Computed density of states near the Fermi level and maximum shift of a host atom for a set of point defects in crystals that contain nickel

The table lists the density of states near the Fermi level and maximum shift of a host atom of 12 point defects in crystals that contain nickel, calculated with r2SCAN+rVV10 in the unnamed code.

```
crystal     crystal structure                                                                       defect  DOS within 0.4 eV of the Fermi level (states/eV per atom)  max. shift of a host atom (Å)
ThNi2             cubic Laves                                                 Th vacancy, cell of 23 atoms                                                       0.70                          0.616
Al3NiPt                    Cm  N interstitial, −0.5% biaxial strain in the (11-20) plane, cell of 31 atoms                                                       0.23                          0.319
MnZnNi6                P4/mmm                                          Ni-on-Mn antisite, cell of 32 atoms                                                       0.77                          0.038
Ni3S4                   Fd-3m                                           Ni-on-S antisite, cell of 28 atoms                                                       0.50                          0.314
LiNi2P2                I4/mmm                                                  P vacancy, cell of 24 atoms                                                       0.51                          0.159
Ni4CuAuSn2               R-3m                                          Ni-on-Sn antisite, cell of 32 atoms                                                       0.64                          0.262
Ni2Cu7                  P-31m                  Ni-on-Cu antisite (next to 6 Cu and 6 Ni), cell of 27 atoms                                                       0.58                          0.016
SrGa2NiPt              P4/nmm                                                 Ni vacancy, cell of 29 atoms                                                       0.47                          0.121
SrNi2Ge              P6_3/mmc                                          Ni-on-Ge antisite, cell of 32 atoms                                                       0.60                          0.042
CaNi3O4                 Pm-3n                                                 Ni vacancy, cell of 31 atoms                                                       0.18                          0.141
Co5NiS8                 F-43m                                   Co vacancy (6-fold site), cell of 27 atoms                                                       0.56                          0.113
Al2NiRu               Heusler                                          Ru-on-Ni antisite, cell of 32 atoms                                                       0.25                          0.043
```

The Ni-on-Mn antisite in MnZnNi6 has the highest density of states near the Fermi level in the table, 0.77 states/eV per atom. The lowest is that of the Ni vacancy in CaNi3O4, 0.18 states/eV per atom. No trend linking maximum shift of a host atom to density of states near the Fermi level is evident in the data. The N interstitial in Al3NiPt (maximum shift of a host atom 0.319 Å) and the Ni-on-S antisite in Ni3S4 (maximum shift of a host atom 0.314 Å) are nearly equal in maximum shift of a host atom but not in density of states near the Fermi level, which is 0.23 states/eV per atom for the N interstitial in Al3NiPt and 0.50 states/eV per atom for the Ni-on-S antisite in Ni3S4.